### The distance to the site's neighbours and change in volume per atom of point defects in crystals that contain lead

For 6 point defects in crystals that contain lead I calculated the distance to the site's neighbours and change in volume per atom with PBE+D3, running the calculations in CP2K 2026.2. The results are in the table that follows.

```
crystal     crystal structure                      defect  mean distance to neighbours (Å)  change in volume (%)
La3In8Pb                 Pmmm                    12.5% Cd                            3.354                 -0.25
MgGePb2N4                 I-4  Ag-doped, cell of 32 atoms                            2.265                  1.15
GePb3C2                  P3m1                       25% B                            2.385                 -0.25
Li4GaAu2Pb                R3m  In-doped, cell of 32 atoms                            2.965                 -1.29
Ge2SnPb                  Pmm2                      25% In                            2.796                 -1.03
SrGePbO4           P2_12_12_1   F-doped, cell of 28 atoms                            2.273                  1.41
```

Of all the crystals here, La3In8Pb with 12.5% Cd has the largest distance to the site's neighbours (3.354 Å), while Ag-doped MgGePb2N4 has the smallest (2.265 Å). Crystals with a larger distance to the site's neighbours mostly have a smaller change in volume per atom. Compare La3In8Pb with 12.5% Cd with Ge2SnPb with 25% In. Although La3In8Pb with 12.5% Cd has the larger distance to the site's neighbours, 3.354 Å against 2.796 Å, its change in volume per atom of -0.25 % is larger than that of Ge2SnPb with 25% In, -1.03 %.